The table covers 10 crystals that contain zinc. Its columns give the effective electron mass, formation energy, band gap and effective hole mass, as calculated with PBEsol in VASP 6.6.1.

```
crystal,structure,electron mass (mₑ),formation energy (eV/atom),band gap (eV),hole mass (mₑ)
Zn6AsP2Br3,P2,0.412,-0.374,0.4,0.3
MgHf2ZnAl8N12,Cm,0.405,-1.391,3.4,1.4
Mg2Zn5O7,Cm,0.207,-1.831,1.2,0.6
Zn5PbSe3S3,Cm,0.202,-0.607,0.9,0.6
Sr2ZnAsP,Cmc2_1,0.142,-0.962,0.5,0.3
MgZn2CdSe2S2,Cm,0.139,-0.828,1.6,0.4
ZnCd7S8,Cm,0.121,-0.635,1.1,0.3
Mg3Zn2Cd4Se9,Cm,0.100,-0.795,1.1,0.3
Zn3Hg2S5,R3m,0.074,-0.522,0.3,0.2
Zn2HgSe3,Imm2,0.035,-0.501,0.3,0.1
```

Zn6AsP2Br3 has the highest formation energy in the table (-0.374 eV/atom). The lowest belongs to Mg2Zn5O7 (-1.831 eV/atom). Crystals with a larger band gap mostly have a lower formation energy. Compare ZnCd7S8 and Sr2ZnAsP. The band gap is 1.1 eV for ZnCd7S8 and 0.5 eV for Sr2ZnAsP. The formation energy is -0.635 eV/atom for ZnCd7S8 and -0.962 eV/atom for Sr2ZnAsP. So ZnCd7S8 has the larger band gap but the higher formation energy. The mean formation energy is -1.211 eV/atom for the 4 crystals that contain magnesium. It is -0.600 eV/atom for the rest. Measured band gaps are usually larger than those calculated with PBEsol.